Bulk modulus, formation energy, minimum optical phonon frequency and shear modulus in crystals that contain bismuth, computed values

Below are bulk modulus, formation energy, minimum optical phonon frequency and shear modulus for 16 crystals that contain bismuth. All numbers come from MACE-MPA-0 calculations run in MACE 0.3.16.

| crystal | structure | bulk modulus (GPa) | formation energy (eV/atom) | min. optical phonon at Γ (cm⁻¹) | shear modulus (GPa) |
|---|---|---|---|---|---|
| NaTi2BiO6 | P4/mmm | 171 | −2.52 | −175 | 84.4 |
| Sr2AlBiO6 | P4/mmm | 127 | −2.32 | −79 | 83.9 |
| NaZr2BiO6 | R3 | 111 | −2.72 | 108 | 56.6 |
| Ba2NbBiO6 | Fm-3m | 131 | −2.57 | −133 | 43.8 |
| LaLuBiAs | R3m | 61 | −1.18 | 91 | 34.1 |
| Hf3Bi2S3 | P-62m | 66 | −0.83 | 67 | 30.5 |
| Al12BiSb4AsP6 | Cm | 70 | −0.33 | 64 | 28.9 |
| LiZrTiBiO6 | Cm | 50 | −2.60 | 58 | 23.3 |
| CuPdSnBi | P3m1 | 74 | −0.19 | 82 | 21.2 |
| ZrZn4Bi2P2 | P4/mmm | 60 | −0.10 | 23 | 21.0 |
| CuAuSnBi | P2/m | 67 | −0.05 | 30 | 18.9 |
| AlGaBi2 | P3m1 | 45 | 0.04 | 40 | 17.0 |
| TlBiTeSe | C2/m | 29 | −0.40 | 32 | 14.7 |
| InBiSbAs | R3m | 43 | 0.06 | 51 | 11.8 |
| K5Sr2Bi3 | I4/mmm | 14 | −0.53 | 26 | 8.1 |
| Bi2Sb2Te3Se3 | Pm | 22 | −0.02 | 25 | 6.8 |

The formation energy ranges from −2.72 eV/atom for NaZr2BiO6 to 0.06 eV/atom for InBiSbAs. Sorting by formation energy puts the crystals roughly, but not strictly, in order of falling shear modulus. ZrZn4Bi2P2 and K5Sr2Bi3 go against this: ZrZn4Bi2P2 has the higher formation energy (−0.10 eV/atom against −0.53 eV/atom), yet its shear modulus is higher, 21.0 GPa against 8.1 GPa. Mean formation energy: −2.55 eV/atom for the 5 crystals that contain oxygen, −0.32 eV/atom for all others. The formation energy hardly separates NaTi2BiO6 (−2.52 eV/atom) from Ba2NbBiO6 (−2.57 eV/atom), yet the shear modulus does: 84.4 GPa against 43.8 GPa.

In the phonon table, a negative frequency stands for an imaginary one. Any such entry means the structure is not stable in this form.